Below are the lattice parameter b, mean nearest-neighbour distance and formation energy of 6 crystals of space group Pnma that contain copper, all calculated with MACE-MPA-0 in MACE.

| crystal | b (Å) | mean nearest-neighbour distance (Å) | formation energy (eV/atom) |
|---|---|---|---|
| YCu | 4.5766 | 2.79 | -0.2520 |
| CuBiTe2 | 4.4601 | 2.69 | -0.1560 |
| MgCuP | 3.8317 | 2.49 | -0.4284 |
| CuAsS | 3.8395 | 2.31 | -0.1801 |
| CuPSe | 3.6752 | 2.25 | -0.1302 |
| CuBiO2 | 3.5819 | 2.10 | -0.8474 |

The largest mean nearest-neighbour distance belongs to YCu (2.79 Å), while CuBiO2 has the smallest (2.10 Å). On the whole, the mean nearest-neighbour distance rises with the lattice parameter b in this table. CuAsS and MgCuP go the other way. The lattice parameter b is 3.8395 Å for CuAsS and 3.8317 Å for MgCuP, so larger for CuAsS, but the mean nearest-neighbour distance of CuAsS is smaller, 2.31 Å against 2.49 Å.